This table covers 13 crystals that contain niobium. It shows formation energy and density of states near the Fermi level. Each value is an LDA result from VASP.

```
crystal             formation energy (eV/atom)  DOS within 0.2 eV of the Fermi level (states/eV per atom)
Ti2NbCu3 (P3m1)                           0.14                                                        1.0
ZrNbN2 (P4/mmm)                          −1.79                                                        0.4
Sr2ZrNbO6 (P4/mmm)                       −3.45                                                        0.2
Ta3Nb2 (C2/m)                             0.00                                                        1.3
Nb2CN (Pmmn)                             −1.05                                                        0.4
NbAlRu2 (P4/mmm)                         −0.57                                                        0.3
HfNb2WN4 (P2/m)                          −1.33                                                        0.5
NbMoB4 (Pmmm)                            −0.55                                                        0.4
Ti2NbC2N (I4mm)                          −1.25                                                        0.3
Nb3Ge2Sn2C3 (R3m)                         0.44                                                        0.7
Ta2NbGe3 (P-3m1)                         −0.03                                                        0.6
Ta2Nb4C3 (C2/m)                          −0.57                                                        0.4
Nb3W (Fm-3m)                             −0.04                                                        1.0
```

Ta3Nb2 has the highest density of states near the Fermi level in the table, at 1.3 states/eV per atom. Sr2ZrNbO6 has the lowest density of states near the Fermi level, at 0.2 states/eV per atom. There is a tendency here. Crystals with a higher formation energy mostly show a higher density of states near the Fermi level too. Take NbAlRu2 and HfNb2WN4. NbAlRu2 has the higher formation energy, −0.57 eV/atom against −1.33 eV/atom. But its density of states near the Fermi level is lower, 0.3 states/eV per atom against 0.5 states/eV per atom.